**Silicon vacancies in crystals that contain germanium: calculated outward shift of the neighbours, maximum shift of a host atom and defect formation energy**

Below are outward shift of the neighbours, maximum shift of a host atom and defect formation energy for 14 silicon vacancies in crystals that contain germanium. All numbers come from MACE-MPA-0 calculations run in MACE 0.3.16.

| crystal | crystal structure | defect | mean outward shift of neighbours (Å) | max. shift of a host atom (Å) | defect formation energy (eV) |
|---|---|---|---|---|---|
| SiGeO4 | I-4 | Si vacancy, cell of 29 atoms | -0.251 | 0.9 | 12.49 |
| Si3Ge3N8 | Imm2 | Si vacancy (4-fold site), cell of 27 atoms | 0.316 | 0.5 | 7.98 |
| Si3Ge2SnN8 | Pm | Si vacancy (site 1 of 3), cell of 27 atoms | -0.319 | 1.6 | 7.04 |
| Si3Ge2 | Imm2 | Si vacancy (site 1 of 6), cell of 29 atoms | -0.249 | 0.3 | 2.81 |
| W2SiGe | Pmm2 | Si vacancy, cell of 31 atoms | -0.101 | 0.2 | 2.47 |
| SiGe | R3m | Si vacancy (site 5 of 5), cell of 29 atoms | -0.291 | 0.3 | 2.26 |
| Si3Ge4Sn | P3m1 | Si vacancy (next to 4 Si), cell of 31 atoms | -0.557 | 2.0 | 2.15 |
| W3MoSi7Ge | Cm | Si vacancy (site 7 of 7), cell of 35 atoms | -0.018 | 0.1 | 2.03 |
| Si11Ge3 | R3m | Si vacancy (site 7 of 11), cell of 41 atoms | -0.321 | 0.3 | 2.03 |
| Si2Ge | C2/m | Si vacancy (site 3 of 4), cell of 71 atoms | -0.538 | 2.1 | 2.01 |
| SiGe2 | P3m1 | Si vacancy (site 1 of 2), cell of 23 atoms | -0.265 | 0.5 | 1.95 |
| SiGe3 | P-6m2 | Si vacancy, cell of 31 atoms | -0.262 | 0.5 | 1.91 |
| WMoSi2Ge2 | Amm2 | Si vacancy (next to 3 Ge, 3 Mo, 2 Si and 2 W), cell of 35 atoms | -0.009 | 0.2 | 1.78 |
| Co4Si3Ge | R3 | Si vacancy, cell of 31 atoms | -0.016 | 0.1 | 1.77 |

At 0.316 Å, the outward shift of the neighbours of the Si vacancy in Si3Ge3N8 is the largest in the set, while the Si vacancy in Si3Ge4Sn sits at the bottom with -0.557 Å. Crystals with a larger maximum shift of a host atom mostly have a smaller outward shift of the neighbours, though not in every case.

Compare the Si vacancy in SiGeO4 with the Si vacancy in Si11Ge3. The maximum shift of a host atom of the Si vacancy in SiGeO4 is 0.9 Å, that of the Si vacancy in Si11Ge3 0.3 Å, and yet the outward shift of the neighbours of the Si vacancy in SiGeO4 (-0.251 Å) is larger than that of the Si vacancy in Si11Ge3 (-0.321 Å). Likewise for the Si vacancy in Si3Ge3N8 against the Si vacancy in W2SiGe: the maximum shift of a host atom of the Si vacancy in Si3Ge3N8 is larger, 0.5 Å against 0.2 Å, yet its outward shift of the neighbours is larger, 0.316 Å against -0.101 Å. Averaged over the 3 crystals that contain tungsten, the outward shift of the neighbours is -0.043 Å, against -0.250 Å for the rest. All defects here are neutral, and energies refer to atoms exchanged with the pure elements.